# Films with (100) faces, with calculated surface energy and mean nearest-neighbour distance

The table below gives surface energy and mean nearest-neighbour distance for 10 films with (100) faces, calculated with SevenNet-l3i5 using SevenNet.

```
crystal         crystal structure    film  surface energy (J/m²)  mean nearest-neighbour distance (Å)
GeO2(100)                  rutile   4.5 Å                   0.75                                 1.84
Sr2ZrTiO6(100)               I4/m  11.2 Å                   0.92                                 2.06
TiW(100)                     Cmmm   7.9 Å                   2.82                                 2.65
CdPtPb(100)                P4/nmm  14.2 Å                   0.46                                 2.81
Ni4Mo(100)                   I4/m  11.3 Å                   2.56                                 2.48
FeAs2(100)                   Pnnm  13.1 Å                   1.51                                 2.34
Na5SrCaP3(100)              I-4m2   9.9 Å                   0.29                                 2.94
TiSi(100)                    Pnma   9.8 Å                   2.38                                 2.46
HfCo2Si2(100)              I4/mmm   7.4 Å                   2.15                                 2.32
SrCu2O3(100)                 Pmmn   7.9 Å                   0.72                                 2.01
```

Within this set, there is no clear link between mean nearest-neighbour distance and surface energy. The surface energy ranges from 0.29 J/m² for Na5SrCaP3(100) to 2.82 J/m² for TiW(100).